# Table of density of states near the Fermi level and maximum atomic spin moment for point defects in crystals that contain iron

The table lists the density of states near the Fermi level and maximum atomic spin moment of 18 point defects in crystals that contain iron. All values were calculated with r2SCAN in VASP. All structures were first relaxed. This was done with PBEsol.

```
crystal     crystal structure                               defect  DOS within 0.4 eV of the Fermi level (states/eV per atom)  max. spin moment of an atom (μB)
Fe3Ge                P6_3/mmc           Co-doped, cell of 24 atoms                                                        0.5                               2.5
LiFeP                  P4/nmm  Fe-on-Li antisite, cell of 24 atoms                                                        0.5                               3.1
Fe2W                 P6_3/mmc                             8.33% Hf                                                        0.9                               2.4
FeCo5                   P-6m2                               25% Mn                                                        0.9                               3.2
Fe3Co4                   I4mm                               25% Pd                                                        0.7                               3.0
ZrFe4P2              P4_2/mnm           As-doped, cell of 28 atoms                                                        0.7                               2.0
LaFeO3                   Pnma            N-doped, cell of 40 atoms                                                        0.3                               3.6
FeCoNi                   P3m1                               25% Zn                                                        0.8                               2.8
Fe3Ge2                  P-6m2                             16.7% Al                                                        0.6                               2.7
FeNi3              Cu3Au type           Cd-doped, cell of 32 atoms                                                        0.6                               3.1
AlGaFe3                  R-3m                               25% Cd                                                        0.6                               2.4
FeHO2                    Pnma                              12.5% N                                                        0.3                               4.1
AlFeCo2                P4/mmm                               25% Mo                                                        0.4                               3.0
Fe2P                    P-62m                             16.7% Ni                                                        0.5                               2.4
FeCo                CsCl type           Al-doped, cell of 32 atoms                                                        0.5                               3.0
Fe5Si3               P6_3/mcm           Co-doped, cell of 32 atoms                                                        0.6                               2.2
FeB                      Cmcm                               25% Cr                                                        0.4                               2.0
Fe2CoNi3B6               Amm2           Pd-doped, cell of 24 atoms                                                        0.3                               1.7
```

FeHO2 with 12.5% N has the largest maximum atomic spin moment in the table, 4.1 μB. The smallest maximum atomic spin moment belongs to Pd-doped Fe2CoNi3B6, with 1.7 μB. Is the density of states near the Fermi level related to the maximum atomic spin moment here? The table shows no clear link.